Calculated c-axis product of resistivity and mean free path, basal-plane Drude plasma energy and elastic constant C44 of 8 crystals of space group P3m1. Method r2SCAN, program unnamed.

```
crystal   c-axis product of resistivity and mean free path (×10⁻¹⁶ Ω m²)  basal-plane Drude plasma energy (eV)  C44 (GPa)
AgPt2Ru                                                             12.6                                  5.92         36
TiCu                                                                44.7                                  2.96         41
TiNbSi                                                              17.2                                  4.67         52
NbMoSi                                                               9.1                                  6.19         78
TiWN                                                                 9.1                                  5.38        124
Ta3MoC2                                                             16.2                                  4.11        125
Zr2MoC2N                                                            33.4                                  3.49        178
Zr2TaC2N                                                            16.7                                  5.34        192
```

Zr2TaC2N has the highest elastic constant C44 (192 GPa), and AgPt2Ru has the lowest elastic constant C44 (36 GPa). No clear link between elastic constant C44 and basal-plane Drude plasma energy appears here. Averaged over the 3 crystals that contain carbon, elastic constant C44 is 165 GPa. The remaining crystals average 66 GPa.